The table lists 14 films that contain caesium. For each crystal it gives the minimum direct gap and electron affinity. All values were calculated with HSE06 in VASP 6.6.1. All structures had been relaxed with PBEsol before this step.

| crystal | crystal structure | film | minimum direct gap (eV) | electron affinity (eV) |
|---|---|---|---|---|
| Cs2WBr2Cl4(110) | – | 7 Å, Br at the surface | 0.466 | 4.4 |
| CsKZn2P2(11-20) | – | 8 Å, Cs at the surface | 1.962 | 1.4 |
| Cs2PtBr6(110) | – | 8 Å, Br at the surface | 2.758 | 4.5 |
| Cs2PtBr4F2(110) | – | 8 Å, F at the surface | 2.905 | 3.9 |
| Cs2SnBrCl5(100) | I4mm | 14.8 Å | 3.645 | 4.3 |
| CsAgCl2(001) | – | 14 Å, Ag at the surface | 3.764 | 4.3 |
| Cs2TiCl6(111) | Fm-3m | 5.9 Å | 3.774 | 3.8 |
| Cs2GeCl6(111) | Fm-3m | 5.9 Å | 3.873 | 3.7 |
| CsI(110) | CsCl type | 15.9 Å | 4.428 | 1.2 |
| CsTlCl2(001) | – | 14 Å, Tl at the surface | 4.516 | 2.3 |
| CsF(110) | rock salt | 4.3 Å | 5.783 | 0.9 |
| CsRbCl2(001) | – | 14 Å, Rb at the surface | 5.902 | 1.1 |
| CsRbSnF6(11-20) | P3m1 | 12.4 Å | 7.355 | 2.4 |
| CsHF2(100) | – | 9 Å, F at the surface | 8.106 | 0.9 |

The electron affinity mostly falls as the minimum direct gap grows. A few crystals may break this pattern. Compare CsAgCl2(001) with CsKZn2P2(11-20). The minimum direct gap is larger for CsAgCl2(001), at 3.764 eV against 1.962 eV. The electron affinity of CsAgCl2(001), 4.3 eV, is nevertheless larger than that of CsKZn2P2(11-20), 1.4 eV.